Overview of elastic constant C44, c-axis phonon-limited resistivity at 300 K, density of states near the Fermi level and Drude plasma energy in crystals that contain molybdenum

The table lists the elastic constant C44, c-axis phonon-limited resistivity at 300 K, density of states near the Fermi level and Drude plasma energy of 11 crystals that contain molybdenum, calculated with PBEsol in the unnamed plane-wave code.

| crystal | structure | C44 (GPa) | c-axis phonon-limited resistivity at 300 K (μΩ cm) | DOS within 0.2 eV of the Fermi level (states/eV per atom) | Drude plasma energy (eV) |
|---|---|---|---|---|---|
| Mo2GeC | P-6m2 | 202.1 | 14 | 0.4 | 4.12 |
| TaMoC2 | P-6m2 | 173.6 | 62 | 0.5 | 4.57 |
| Ta2MoN3 | P-6 | 155.9 | 47 | 0.4 | 4.25 |
| TaMo2 | CdI2 type | 124.4 | 4 | 0.5 | 7.67 |
| TaW2Mo3 | P4/mmm | 113.5 | 5 | 0.5 | 7.29 |
| TiMoN | I4_1md | 91.4 | 170 | 0.8 | 3.16 |
| Ti2RuMo | P4/mmm | 75.2 | 11 | 0.8 | 6.75 |
| Cu2Mo | P6/mmm | 64.2 | 20 | 0.9 | 5.36 |
| NbVMo2 | P4/mmm | 63.7 | 5 | 0.7 | 8.09 |
| Pt5Mo | P-62m | 43.2 | 79 | 1.2 | 3.96 |
| WMoGe | R3m | 37.9 | 81 | 0.6 | 3.83 |

- Ranked by density of states near the Fermi level, the crystals largely fall in the reverse order in elastic constant C44, but the match is not exact.
- Compare Cu2Mo and WMoGe: the density of states near the Fermi level is 0.9 states/eV per atom for Cu2Mo and 0.6 states/eV per atom for WMoGe, so Cu2Mo has the higher density of states near the Fermi level. Its elastic constant C44 is nevertheless higher, at 64.2 GPa against 37.9 GPa.
- A mean elastic constant C44 of 141.8 GPa is found for the 4 crystals that contain tantalum. The other crystals average 82.5 GPa.